## Comparing crystals that contain indium by mean nearest-neighbour distance, density and formation energy

Here are 11 crystals that contain indium with their mean nearest-neighbour distance, density and formation energy. Every value comes from a PET-OMat-S calculation run in UPET.

```
crystal       structure  mean nearest-neighbour distance (Å)  density (g/cm³)  formation energy (eV/atom)
GaIn2As3           Imm2                                2.557            5.254                       -0.26
Al2InBP4             Pm                                2.227            3.231                       -0.28
AlIn7As8          P-42m                                2.621            5.153                       -0.26
GaIn5Sb5As           Cm                                2.767            5.369                       -0.12
Ga4In4SbAs7        Amm2                                2.571            5.233                       -0.24
InPt5P           P4/mmm                                2.560           16.481                       -0.45
In3W              Fm-3m                                3.049           10.049                        0.90
ScAlIn2N4            C2                                2.186            6.394                       -0.54
AlGaIn2As2P2         Cm                                2.468            4.466                       -0.32
Ti4In2CN          P-3m1                                2.338            6.221                       -0.91
InCuAu2Sn2         Immm                                2.821           10.691                       -0.10
```

A larger mean nearest-neighbour distance mostly comes with a higher formation energy. Compare InPt5P with Al2InBP4. InPt5P has a larger mean nearest-neighbour distance, 2.560 Å against 2.227 Å, and still its formation energy, at -0.45 eV/atom, is lower than that of Al2InBP4, at -0.28 eV/atom. In3W has the largest mean nearest-neighbour distance in the table, at 3.049 Å, and ScAlIn2N4 the smallest, at 2.186 Å.